Calculated band gaps of crystals with the rock-salt structure

The following table contains the band gaps of 6 crystals with the rock-salt structure. None of the values are measured. They were obtained from calculations with LDA in Quantum ESPRESSO. Structural relaxation was done separately, with PBE+D3(BJ), before the properties were calculated. While the other quantities were calculated, the mean atomic mass is obtained simply from the formula.

```
crystal  band gap (eV)  mean atomic mass (u)
ScSe               0.0                    62
InSe               0.0                    97
ZnO                0.9                    41
MgTe               0.4                    76
MgO                4.7                    20
CdO                0.0                    64
```

Of the crystals listed, 3 contain oxygen. Their mean band gap is 1.9 eV, while the mean for all others is 0.1 eV. The band gap and the mean atomic mass tend to move in opposite directions: most crystals with a larger band gap have a lower mean atomic mass. The comparison of MgTe with ScSe runs against this pattern. Although MgTe has a larger band gap (0.4 eV versus 0.0 eV), its mean atomic mass of 76 u is higher than that of ScSe (62 u).